### Density of states near the Fermi level, substitution energy and distance to the site's neighbours of rhenium-doped crystals: calculated values

Each row of the table is one of 10 rhenium-doped crystals. The columns give density of states near the Fermi level, substitution energy and distance to the site's neighbours, calculated with HSE06 and the unnamed program.

| crystal | crystal structure | defect | DOS within 0.4 eV of the Fermi level (states/eV per atom) | substitution energy (eV) | mean distance to neighbours (Å) |
|---|---|---|---|---|---|
| Pd | fcc | Re-doped, cell of 27 atoms | 1.1 | −0.616 | 2.6985 |
| AlRu | CsCl type | Re-doped, cell of 32 atoms | 0.5 | 0.285 | 2.5525 |
| W2B | I4/mcm | Re-doped, cell of 24 atoms | 0.4 | 0.023 | 2.7458 |
| Nb3Mo13 | Pm-3m | Re-doped, cell of 32 atoms | 0.4 | −0.230 | 2.7202 |
| MoP | WC type | Re-doped, cell of 36 atoms | 0.3 | 0.696 | 2.4303 |
| HfN | rock salt | Re-doped, cell of 32 atoms | 0.3 | 4.644 | 2.2752 |
| MoN | P6_3mc | Re-doped, cell of 32 atoms | 0.3 | 1.319 | 2.1494 |
| MnAl12 | Im-3 | Re-doped, cell of 52 atoms | 0.2 | −2.705 | 2.6973 |
| PtSi | Pnma | Re-doped, cell of 32 atoms | 0.2 | 0.652 | 2.6382 |
| NbN | NiAs type | Re-doped, cell of 36 atoms | 0.1 | 3.842 | 2.1400 |

For Re-doped HfN the substitution energy is 4.644 eV, the highest value in the table. For Re-doped MnAl12 it is −2.705 eV, the lowest value. The substitution energy and the distance to the site's neighbours are roughly opposed here. A higher substitution energy generally comes with a smaller distance to the site's neighbours. Re-doped W2B and Re-doped MnAl12 run against this tendency. Although Re-doped W2B has the higher substitution energy (0.023 eV, compared with −2.705 eV for Re-doped MnAl12), its distance to the site's neighbours of 2.7458 Å is larger than the 2.6973 Å of Re-doped MnAl12.